The table below lists the mean nearest-neighbour distance, density, effective electron mass and effective hole mass of 8 crystals of four elements. All values were calculated with r2SCAN in VASP 6.6.1.

| crystal | structure | mean nearest-neighbour distance (Å) | density (g/cm³) | electron mass (mₑ) | hole mass (mₑ) |
|---|---|---|---|---|---|
| Ag4SeSO8 | F222 | 1.798 | 5.596 | 0.42 | 1.4 |
| Ca3HfGeO7 | I4mm | 2.038 | 5.290 | 0.54 | 1.3 |
| Ga4InAg3S8 | P4/m | 2.418 | 4.793 | 0.54 | 0.9 |
| ZnHgSeS | R3m | 2.455 | 6.452 | 0.07 | 0.2 |
| Al4GaInAs6 | C222 | 2.473 | 4.335 | 0.12 | 0.2 |
| Sc2TiBiO6 | R3 | 2.044 | 5.855 | 2.87 | 3.9 |
| LaYIn2O6 | P3m1 | 2.268 | 6.764 | 0.35 | 5.7 |
| Mn2PbTe2Se | Imm2 | 2.727 | 5.262 | 1.15 | 0.5 |

There is a general tendency for the effective hole mass to be smaller where the mean nearest-neighbour distance is larger. Not every crystal fits this picture. For LaYIn2O6 the mean nearest-neighbour distance is 2.268 Å, which is larger than the 1.798 Å of Ag4SeSO8, but for Ag4SeSO8 the effective hole mass is 1.4 mₑ, and that of LaYIn2O6, 5.7 mₑ, is larger. Compare Ca3HfGeO7 with Sc2TiBiO6. With a mean nearest-neighbour distance of 2.038 Å and 2.044 Å respectively, they are very close in this respect, whereas the effective hole mass is 1.3 mₑ for Ca3HfGeO7 and 3.9 mₑ for Sc2TiBiO6. Among these crystals, the mean nearest-neighbour distance is largest for Mn2PbTe2Se and smallest for Ag4SeSO8, with values of 2.727 Å and 1.798 Å respectively.